Formation energy, volume per atom, effective electron mass and lattice parameter c of crystals of space group P2/c that contain oxygen

For 11 crystals of space group P2/c that contain oxygen, the table gives the formation energy, volume per atom, effective electron mass and lattice parameter c as calculated with r2SCAN using VASP 6.6.1.

| crystal | formation energy (eV/atom) | volume per atom (Å³) | electron mass (mₑ) | c (Å) |
|---|---|---|---|---|
| TaNbBi2O8 | −2.2488 | 15.73 | 0.507 | 6.271 |
| TaBi2AsO8 | −1.8619 | 15.02 | 0.759 | 6.200 |
| TaBi2PO8 | −2.1869 | 14.36 | 0.807 | 6.147 |
| NiWO4 | −1.9977 | 10.65 | 1.021 | 4.920 |
| NbGaO4 | −2.6139 | 10.64 | 1.076 | 4.957 |
| ZnWO4 | −2.1482 | 11.03 | 1.421 | 4.936 |
| LaTaO4 | −3.5633 | 13.81 | 1.632 | 5.484 |
| VGaO4 | −2.3286 | 9.67 | 1.716 | 4.773 |
| YTaO4 | −3.6026 | 12.31 | 1.743 | 5.311 |
| YNbO4 | −3.5215 | 12.22 | 1.990 | 5.313 |
| LuNbO4 | −3.4740 | 11.83 | 2.283 | 5.257 |

The effective electron mass ranges from 0.507 mₑ for TaNbBi2O8 to 2.283 mₑ for LuNbO4. In most cases, a crystal with a larger effective electron mass has a lower formation energy. NiWO4 has a larger effective electron mass than TaNbBi2O8 (1.021 mₑ against 0.507 mₑ). Its formation energy, at −1.9977 eV/atom, is nevertheless higher than the −2.2488 eV/atom of TaNbBi2O8. Crystals that contain bismuth, 3 in number, average 0.691 mₑ in effective electron mass. The remaining ones average 1.610 mₑ. A near match in effective electron mass (1.716 mₑ for VGaO4, 1.743 mₑ for YTaO4) comes with a clear gap in formation energy (−2.3286 eV/atom against −3.6026 eV/atom).